Density, density of states near the Fermi level and mean nearest-neighbour distance of crystals of space group Fmmm

The table lists density, density of states near the Fermi level and mean nearest-neighbour distance for 12 crystals of space group Fmmm, calculated with PBEsol in Quantum ESPRESSO 7.5.

| crystal | density (g/cm³) | DOS within 0.2 eV of the Fermi level (states/eV per atom) | mean nearest-neighbour distance (Å) |
|---|---|---|---|
| V2F | 5.62 | 0.79 | 1.91 |
| Nb2F | 7.30 | 0.57 | 2.07 |
| TiTaN2O | 8.02 | 0.48 | 2.01 |
| FeNiB | 8.09 | 0.80 | 2.11 |
| MnFe2 | 8.58 | 1.16 | 2.40 |
| Nb2W | 12.21 | 0.89 | 2.76 |
| Ta2F | 13.46 | 0.59 | 2.06 |
| TiW2 | 14.66 | 0.98 | 2.71 |
| Ta4V | 15.35 | 1.35 | 2.71 |
| Ta2W | 17.91 | 0.92 | 2.75 |
| ReW2 | 19.99 | 0.76 | 2.70 |
| Re2W | 20.53 | 0.90 | 2.69 |

The mean nearest-neighbour distance ranges from 1.91 Å for V2F to 2.76 Å for Nb2W. Where the density is higher, the mean nearest-neighbour distance is mostly larger as well.

One exception is Re2W compared with Nb2W: its density is higher (20.53 g/cm³ against 12.21 g/cm³), but its mean nearest-neighbour distance is smaller (2.69 Å against 2.76 Å). The series V2F 1.91 Å, Nb2F 2.07 Å, Ta2F 2.06 Å varies one element down a group, and the mean nearest-neighbour distance rises at some steps and falls at others.